# Results: density and band gap of crystals of space group Cm

The table below lists the density and band gap of 9 crystals of space group Cm, as calculated with MS2 in GPAW 26.7.0. No calculation is involved in the mean atomic mass, which is determined by the formula.

| crystal | density (g/cm³) | mean atomic mass (u) | band gap (eV) |
|---|---|---|---|
| Hg4TeSeS2 | 7.712 | 134.1 | 0.00 |
| Si3Ge2PbC2 | 5.324 | 57.6 | 0.00 |
| Cd4TeSeS2 | 5.315 | 90.0 | 0.78 |
| AlGa2Sb2As | 5.012 | 80.8 | 0.46 |
| Zn4TeSeS2 | 4.953 | 66.5 | 1.28 |
| Si3Ge2SnC2 | 4.870 | 46.5 | 0.00 |
| Si5Ge3Sn4 | 4.329 | 69.4 | 0.34 |
| Si7Ge8C | 4.122 | 49.4 | 0.00 |
| Mg4TeSeS2 | 2.941 | 46.0 | 2.56 |

A broad positive relation between mean atomic mass and density is observed: a higher mean atomic mass mostly goes with a higher density. Compare AlGa2Sb2As and Si3Ge2PbC2: the mean atomic mass is higher for AlGa2Sb2As (80.8 u against 57.6 u), whereas the density of AlGa2Sb2As is lower (5.012 g/cm³ against 5.324 g/cm³). This does not follow the tendency. Heavier atoms are found in AlGa2Sb2As than in Si3Ge2PbC2, yet AlGa2Sb2As has the lower density. The cause is the volume per atom, which is 26.8 Å³ for AlGa2Sb2As and 18.0 Å³ for Si3Ge2PbC2. Si3Ge2SnC2 and Mg4TeSeS2 have nearly the same mean atomic mass (46.5 u and 46.0 u) but clearly different densities (4.870 g/cm³ and 2.941 g/cm³). Of the crystals listed, Hg4TeSeS2 has the highest density, 7.712 g/cm³, and Mg4TeSeS2 has the lowest density, 2.941 g/cm³.